The table below lists the electron affinity, band gap and ionisation energy of 9 sheets that contain tellurium, calculated with LDA in GPAW 26.7.0. The crystal structures used here had been relaxed beforehand with rev-vdW-DF2.

```
crystal                               form  electron affinity (eV)  band gap (eV)  ionisation energy (eV)
SnTe                              2 layers                   4.135          0.202                   4.337
WTe2                turned 180°, Te over W                   3.900          1.012                   4.912
WMoTe4                            3 layers                   4.111          0.875                   4.986
Ge2Bi3SbTe8                       2 layers                   4.533          0.508                   5.042
Sb4Te5Se                          2 layers                   4.769          0.291                   5.060
MoTe2              turned 180°, Te over Mo                   4.103          0.960                   5.063
GeBi2Te4              parallel, Te over Bi                   4.504          0.673                   5.176
CrSiTe3                           2 layers                   4.828          0.405                   5.233
PbBi2Te4     parallel, Te over a deeper Te                   4.742          0.522                   5.264
```

Where the band gap is larger, the electron affinity is usually smaller. Compare PbBi2Te4 and SnTe. The band gap of PbBi2Te4 (0.522 eV) is larger than that of SnTe (0.202 eV), but the electron affinity of PbBi2Te4 (4.742 eV) is larger than that of SnTe (4.135 eV). At the two ends of the band gap range stand WTe2, at the top with 1.012 eV, and SnTe, at the bottom with 0.202 eV.